Calculated lattice parameter a and band gap on the k-point mesh of crystals of space group I4/m that contain oxygen

Calculations with PBE+U in VASP 6.6.1 gave the lattice parameter a and band gap on the k-point mesh shown here. The set covers 9 crystals of space group I4/m that contain oxygen. Gaps under 0.1 eV are given as zero.

| crystal | a (Å) | gap on the k-point mesh (eV) |
|---|---|---|
| Ba4MnO5 | 8.43 | 2.05 |
| TlCo3O4 | 6.72 | 0.42 |
| InTlCo6O8 | 6.67 | 0.40 |
| NiMoPb2O6 | 5.63 | 2.04 |
| Ho2FeTcO6 | 5.60 | 1.11 |
| Sr2MnOsO6 | 5.65 | 0.00 |
| Sr2VFeO6 | 5.53 | 1.51 |
| TlNi3O4 | 6.72 | 0.58 |
| Ca2VSeO6 | 5.52 | 1.21 |

Top of the range in band gap on the k-point mesh: Ba4MnO5, 2.05 eV. Bottom: Sr2MnOsO6, 0.00 eV. Plotted against the band gap on the k-point mesh, the lattice parameter a shows no clear pattern. The band gap on the k-point mesh hardly separates Ba4MnO5 (2.05 eV) from NiMoPb2O6 (2.04 eV). The lattice parameter a does, at 8.43 Å and 5.63 Å.